Crystals of space group Pnma: calculated maximum atomic spin moments

The following table gives the maximum atomic spin moments for 13 crystals of space group Pnma. These values come from r2SCAN calculations carried out in VASP 6.6.1. The geometries entering these calculations had been relaxed with PBE+U. The column of mean atomic mass is determined by the formula, not by the calculations.

| crystal | max. spin moment of an atom (μB) | mean atomic mass (u) |
|---|---|---|
| NiSO3 | 1.7 | 27.75 |
| NaFeCuO2 | 3.7 | 34.88 |
| CrCdGeO4 | 3.6 | 43.00 |
| VCuAgO4 | 0.6 | 40.91 |
| KCrTl2O3 | 2.8 | 78.26 |
| SrMnInO4 | 1.8 | 45.91 |
| VTlAgO4 | 0.0 | 61.03 |
| MnTlF5 | 4.5 | 50.62 |
| LuVO3 | 1.7 | 54.78 |
| TiCoAgO4 | 3.0 | 39.81 |
| K2VO3F | 0.0 | 28.02 |
| MgCoGeO4 | 2.7 | 31.41 |
| NaVRhO4 | 1.2 | 34.41 |

No systematic trend connects the mean atomic mass with the maximum atomic spin moment in the table.